Data for crystals that contain lithium: mean nearest-neighbour distance and formation energy

The table lists the mean nearest-neighbour distance and formation energy of 15 crystals that contain lithium, calculated with PET-MAD-S 1.6 in UPET. The mean atomic mass is fixed by the formula and does not depend on the calculations.

```
crystal             structure  mean atomic mass (u)  mean nearest-neighbour distance (Å)  formation energy (eV/atom)
LiAsF6                    R-3                  24.5                               1.7936                      −2.499
CaLiAlF6                P-31c                  20.9                               1.8831                      −3.883
Li3WF6                  Fm-3m                  31.9                               2.0902                      −2.401
Li2CuAgF4               P-3m1                  32.7                               2.0951                      −2.135
BaLiH3       cubic perovskite                  29.5                               2.1594                      −0.613
Li3ScCl4F2             I4/mmm                  24.6                               2.1660                      −2.583
LiCu4As2P              P4/mmm                  55.2                               2.3808                      −0.032
Li3SbS4                 I-43m                  33.9                               2.5143                      −0.865
Li3SI                      R3                  36.0                               2.5156                      −1.448
SrLi2Ta2Se7            I4/mmm                  84.7                               2.6067                      −1.064
LiY2Zn8In                Pmmm                  68.6                               2.6570                      −0.347
KLiPdBr4                 Pmmm                  67.4                               2.6795                      −1.294
Li9Bi2Sb                 Immm                  50.2                               2.8483                      −0.668
RbLiAu2                P4/mmm                 121.6                               2.9656                      −0.305
LiHg2Bi               Heusler                 154.3                               3.1851                      −0.108
```

LiCu4As2P has the highest formation energy in the table, −0.032 eV/atom. The lowest is that of CaLiAlF6, −3.883 eV/atom. A higher mean atomic mass mostly goes with a higher formation energy in these crystals. Counter to this, Li3SI combines a higher mean atomic mass than BaLiH3 (36.0 u against 29.5 u) with a lower formation energy (−1.448 eV/atom against −0.613 eV/atom). Averaged over the 5 crystals that contain fluorine, the formation energy is −2.700 eV/atom. The average over the others is −0.674 eV/atom. Such calculations leave open whether all of these crystals can be made. A part of them exists only on paper.